Calculations with HSE06 in VASP 6.6.1 provide the band gap and electron affinity of the 6 films with (11-20) faces gathered in the table below. Before these calculations were made, the structures had been relaxed with a different method, r2SCAN.

| crystal | crystal structure | film | band gap (eV) | electron affinity (eV) |
|---|---|---|---|---|
| In2AsP(11-20) | R3m | 6.3 Å | 1.144 | 4.290 |
| GaIn2Sb2As(11-20) | P3m1 | 4.4 Å | 1.826 | 3.485 |
| CdHgSeS(11-20) | P3m1 | 6.4 Å | 2.346 | 3.975 |
| ScInO3(11-20) | R3m | 3.4 Å | 3.570 | 3.096 |
| PbTe(11-20) | NiAs type | 11.2 Å | 0.296 | 4.260 |
| ZnHgSe2(11-20) | R3m | 4.1 Å | 2.537 | 3.656 |

The electron affinities range from 3.096 eV for ScInO3(11-20) up to 4.290 eV for In2AsP(11-20). The electron affinity broadly moves against the band gap, so that crystals whose band gap is larger tend to have an electron affinity that is smaller. A departure from this tendency is seen for In2AsP(11-20) and PbTe(11-20). Of the two, In2AsP(11-20) has the larger band gap, 1.144 eV compared with 0.296 eV, whereas its electron affinity, 4.290 eV, is larger than the 4.260 eV of PbTe(11-20).